The table below lists the maximum atomic spin moment and gap between filled and empty levels of 6 point defects in crystals that contain oxygen. All values were calculated with r2SCAN in VASP. The structures were not relaxed in these calculations. They had already been relaxed with PBEsol.

| crystal | crystal structure | defect | max. spin moment of an atom (μB) | gap between filled and empty levels (eV) |
|---|---|---|---|---|
| TiO2 | P4_2/mnm | N-doped, −1.2% biaxial strain in the (001) plane, cell of 24 atoms | 0.54 | 1.041 |
| CdO | wurtzite | 12.5% Ag, −1% biaxial strain in the (0001) plane | 0.33 | 0.000 |
| InGaZnO4 | R3m | Cd-doped, cell of 28 atoms | 0.24 | 0.000 |
| ZrTiO4 | Cm | 25% V | 0.98 | 1.233 |
| Sc2ZnSnO6 | R3 | 8.33% N | 0.55 | 1.342 |
| YNbO4 | P2_1 | Hf-doped, cell of 24 atoms | 0.24 | 0.049 |

As a rule, crystals with a larger gap between filled and empty levels are seen to have a larger maximum atomic spin moment as well, although there are exceptions. Not all crystals follow the trend, as Hf-doped YNbO4 and CdO with 12.5% Ag show. The gap between filled and empty levels is larger for Hf-doped YNbO4 (0.049 eV versus 0.000 eV), but the maximum atomic spin moment of Hf-doped YNbO4, 0.24 μB, is smaller than that of CdO with 12.5% Ag, 0.33 μB.